# The longitudinal speed of sound, effective electron mass, elastic constant C12 and Debye temperature of crystals that contain magnesium from calculation

Listed below are the longitudinal speed of sound, effective electron mass, elastic constant C12 and Debye temperature of 9 crystals that contain magnesium. All values were calculated with PBE in VASP.

```
crystal                    longitudinal speed of sound (km/s)  electron mass (mₑ)  C12 (GPa)  elastic Debye temperature (K)
BaMg2Bi2 (P-3m1)                                          3.2               0.041         18                         192.07
MgCd3Te2Se2 (P3m1)                                        3.4               0.083         32                         173.94
Mg2ZnTe2S (P3m1)                                          3.9               0.161         30                         203.01
MgZnCdS3 (P3m1)                                           4.9               0.182         42                         286.09
Mg3Te2S (I-4m2)                                           4.2               0.215         24                         221.30
MgZnGe2O6 (R3)                                            7.0               0.266        134                         570.44
MgSnO3 (R-3)                                              6.7               0.283        114                         540.61
Mg4ZnS5 (I4/m)                                            6.9               0.396         45                         512.76
RbMgF3 (cubic perovskite)                                 5.5               0.479         42                         442.26
```

RbMgF3 has the largest effective electron mass in the table (0.479 mₑ), and BaMg2Bi2 has the smallest effective electron mass (0.041 mₑ). As a tendency, a larger effective electron mass is found together with a higher longitudinal speed of sound. Against this tendency, MgZnGe2O6 has a higher longitudinal speed of sound than RbMgF3 (7.0 km/s and 5.5 km/s) and still a smaller effective electron mass (0.266 mₑ and 0.479 mₑ). The 3 crystals that contain tellurium have a mean effective electron mass of 0.153 mₑ, the others one of 0.275 mₑ. Calculations of this kind do not establish that each of these crystals can be prepared, and some are purely hypothetical.